Calculated quasiparticle mass enhancement and Sommerfeld coefficient of crystals with the bcc structure

The quasiparticle mass enhancement and Sommerfeld coefficient of the 8 crystals with the bcc structure in the following table are calculated values, obtained with PBEsol+DMFT as implemented in w2dynamics. The crystal structures used here had been relaxed beforehand with r2SCAN. DMFT describes the paramagnet at 600 K.

| crystal | mass enhancement | Sommerfeld coefficient γ (mJ/(K²·mol of atoms)) |
|---|---|---|
| Mo | 1.10 | 1.521 |
| Nb | 1.12 | 3.899 |
| Pd | 1.22 | 3.579 |
| Cr | 1.23 | 1.904 |
| Ti | 1.32 | 7.035 |
| V | 1.36 | 5.606 |
| Rh | 1.41 | 10.637 |
| Ru | 1.46 | 6.558 |

The quasiparticle mass enhancement and the Sommerfeld coefficient tend to rise together: where the quasiparticle mass enhancement is larger, the Sommerfeld coefficient is mostly larger too. This is not without exceptions. Cr, whose quasiparticle mass enhancement of 1.23 is larger than that of Nb (1.12), has a Sommerfeld coefficient of 1.904 mJ/(K²·mol of atoms), which is smaller than the 3.899 mJ/(K²·mol of atoms) of Nb. The Sommerfeld coefficient ranges from 1.521 mJ/(K²·mol of atoms) for Mo up to 10.637 mJ/(K²·mol of atoms) for Rh.